Using UPET at the PET-OMat-S level, we obtain the shear modulus, Poisson's ratio and volume per atom for 11 crystals that contain tantalum. The table below summarizes them.

| crystal | shear modulus (GPa) | Poisson's ratio | volume per atom (Å³) |
|---|---|---|---|
| Ta2WMoC4 (Amm2) | 186.81 | 0.25 | 11.00 |
| Ta5MoC6 (C2/m) | 182.94 | 0.26 | 11.10 |
| TaFe2B4 (Immm) | 180.01 | 0.22 | 8.58 |
| Ta2MoC3 (P-3m1) | 169.19 | 0.27 | 10.96 |
| Ta2Co9Mo (R-3m) | 117.14 | 0.28 | 11.83 |
| TaWSiC (Pmm2) | 95.06 | 0.31 | 13.76 |
| TaMn6Al3As3 (P-6m2) | 92.45 | 0.21 | 14.01 |
| Ta2VO6 (Cmmm) | 83.76 | 0.30 | 11.98 |
| TaPt (P4/nmm) | 81.50 | 0.34 | 16.96 |
| TaNiSi4 (R-3m) | 63.23 | 0.30 | 14.97 |
| TiTaSi2 (Pmm2) | 47.56 | 0.33 | 15.42 |

Among these crystals, TaPt has the highest Poisson's ratio, 0.34, and TaMn6Al3As3 the lowest, 0.21. As a rule, though not without exception, the crystals with the higher Poisson's ratio show the lower shear modulus. Compare Ta5MoC6 with TaMn6Al3As3. The Poisson's ratio of Ta5MoC6 is higher (0.26 against 0.21), while its shear modulus is higher (182.94 GPa against 92.45 GPa). Averaged over the 3 crystals that contain silicon, the Poisson's ratio is 0.31. For the rest of the table it is 0.27.